## Results for point defects in crystals that contain sulfur (distance to the site's neighbours, maximum atomic spin moment and gap between filled and empty levels)

For this table I ran VASP with PBE on 7 point defects in crystals that contain sulfur and took their distance to the site's neighbours, maximum atomic spin moment and gap between filled and empty levels from the output.

<table>
<tr><th>crystal</th><th>crystal structure</th><th>defect</th><th>mean distance to neighbours (Å)</th><th>max. spin moment of an atom (μB)</th><th>gap between filled and empty levels (eV)</th></tr>
<tr><td>Bi2Sb2Te3S3</td><td>–</td><td>Ti-doped, sheet, cell of 20 atoms</td><td>2.77</td><td>0.6</td><td>0.10</td></tr>
<tr><td>Mg2C2S3O3</td><td>C2</td><td>N-doped, cell of 30 atoms</td><td>1.28</td><td>0.4</td><td>0.33</td></tr>
<tr><td>Mg2SeS</td><td>P3m1</td><td>As-doped, cell of 32 atoms</td><td>2.61</td><td>0.3</td><td>0.00</td></tr>
<tr><td>KYS2</td><td>R-3m</td><td>7.14% As</td><td>2.90</td><td>0.3</td><td>0.00</td></tr>
<tr><td>FeS2</td><td>Pnnm</td><td>Cl-doped, cell of 24 atoms</td><td>2.38</td><td>0.2</td><td>0.08</td></tr>
<tr><td>HfS2</td><td>–</td><td>7.14% Sb, sheet</td><td>2.99</td><td>0.2</td><td>0.00</td></tr>
<tr><td>Ag3AsS3</td><td>R3c</td><td>25% Si</td><td>2.17</td><td>0.2</td><td>0.25</td></tr>
</table>

Where the gap between filled and empty levels is larger, the distance to the site's neighbours is mostly smaller. Ti-doped Bi2Sb2Te3S3 and As-doped Mg2SeS don't fit the trend. Although Ti-doped Bi2Sb2Te3S3 has the larger gap between filled and empty levels (0.10 eV versus 0.00 eV), its distance to the site's neighbours is larger: 2.77 Å against 2.61 Å.